The minimum direct gap and formation energy of 12 crystals that contain tin are listed in the table below. All values were calculated at the PBE level with ABINIT 10.8.3.

<table>
<tr><th>crystal</th><th>structure</th><th>minimum direct gap (eV)</th><th>formation energy (eV/atom)</th></tr>
<tr><td>Ge5SnN8</td><td>F-43m</td><td>1.42</td><td>0.108</td></tr>
<tr><td>Si4Ge5Sn</td><td>Imm2</td><td>0.35</td><td>0.049</td></tr>
<tr><td>Si7SnC8</td><td>P3m1</td><td>2.53</td><td>-0.061</td></tr>
<tr><td>Cs4TiSnI12</td><td>R-3m</td><td>0.51</td><td>-1.179</td></tr>
<tr><td>Zr5SnN8</td><td>F-43m</td><td>0.91</td><td>-1.220</td></tr>
<tr><td>SrSn2PbO6</td><td>I-42m</td><td>1.71</td><td>-1.731</td></tr>
<tr><td>TiSnPb2O6</td><td>R3m</td><td>2.57</td><td>-1.790</td></tr>
<tr><td>TiSnPb2O6</td><td>P4mm</td><td>2.05</td><td>-1.807</td></tr>
<tr><td>Si2GeSnO8</td><td>Pm</td><td>2.06</td><td>-1.979</td></tr>
<tr><td>ZrHfSnO6</td><td>P3m1</td><td>3.02</td><td>-2.679</td></tr>
<tr><td>Ba2ZrSnO6</td><td>Fm-3m</td><td>3.74</td><td>-2.724</td></tr>
<tr><td>Sr3Ti2SnO9</td><td>P4/mmm</td><td>2.29</td><td>-2.788</td></tr>
</table>

A tendency for the minimum direct gap to be smaller in crystals whose formation energy is higher can be seen in the table. This tendency does not hold for Si7SnC8 and SrSn2PbO6. Although Si7SnC8 has the higher formation energy of the two (-0.061 eV/atom against -1.731 eV/atom), its minimum direct gap, 2.53 eV, is larger than that of SrSn2PbO6, 1.71 eV. A further exception is found for Ge5SnN8 and Cs4TiSnI12. Although the formation energy of Ge5SnN8 is higher (0.108 eV/atom against -1.179 eV/atom), its minimum direct gap is larger (1.42 eV against 0.51 eV). When the crystals are grouped, the 7 that contain oxygen show a mean minimum direct gap of 2.49 eV, while the remainder show 1.14 eV.